Distance to the site's neighbours and change in volume per atom of point defects in crystals that contain magnesium

For 18 point defects in crystals that contain magnesium, the distance to the site's neighbours and change in volume per atom were calculated with MACE-MPA-0, using MACE 0.3.16, and the results are collected in the following table.

```
crystal    crystal structure                      defect  mean distance to neighbours (Å)  change in volume (%)
MgSeO4                  Cmcm   S-doped, cell of 36 atoms                            1.493                 -1.84
Mg2Zr3O8              P6_3mc  Ta-doped, cell of 26 atoms                            2.032                 -1.16
CaMg4Hf                P-6m2                     16.7% Y                            3.509                 -0.60
MgZn3O4                   Cm  Al-doped, cell of 32 atoms                            1.814                 -0.47
MgTe                wurtzite  Cu-doped, cell of 36 atoms                            2.656                 -0.19
MgHfSi2O7                 C2  Cu-doped, cell of 44 atoms                            2.330                  0.25
MgSnAs2                I-42d  In-doped, cell of 32 atoms                            2.654                  0.45
MgS                   P6_3mc  Br-doped, cell of 48 atoms                            2.821                  0.57
MgZnO2                Pmc2_1                    12.5% Ga                            1.898                  0.60
MgSe             zinc blende   P-doped, cell of 32 atoms                            2.456                  0.71
MgZn2O3                 P3m1                      25% Fe                            2.030                  1.05
MgZn7O8                 P3m1  In-doped, cell of 48 atoms                            2.104                  1.51
Mg5ZnO6                 Amm2  In-doped, cell of 48 atoms                            2.139                  2.37
Mg2ZnCdO4               C2/m                       25% N                            2.205                  2.42
MgCdS2                   R3m  Bi-doped, cell of 28 atoms                            2.802                  3.11
MgZn5O6                   R3  In-doped, cell of 24 atoms                            2.108                  3.24
MgPd3             Cu3Au type                      25% Ce                            2.885                  3.88
Mg5Zn3O8                 R3m                     12.5% F                            2.400                  9.85
```

In these data, knowledge of the distance to the site's neighbours gives little indication of the change in volume per atom. The 11 crystals that contain oxygen have a mean distance to the site's neighbours of 2.050 Å, compared with 2.826 Å for the remainder. At the extremes of the table are CaMg4Hf with 16.7% Y, whose distance to the site's neighbours of 3.509 Å is the largest distance to the site's neighbours listed, and S-doped MgSeO4, whose distance to the site's neighbours of 1.493 Å is the smallest distance to the site's neighbours.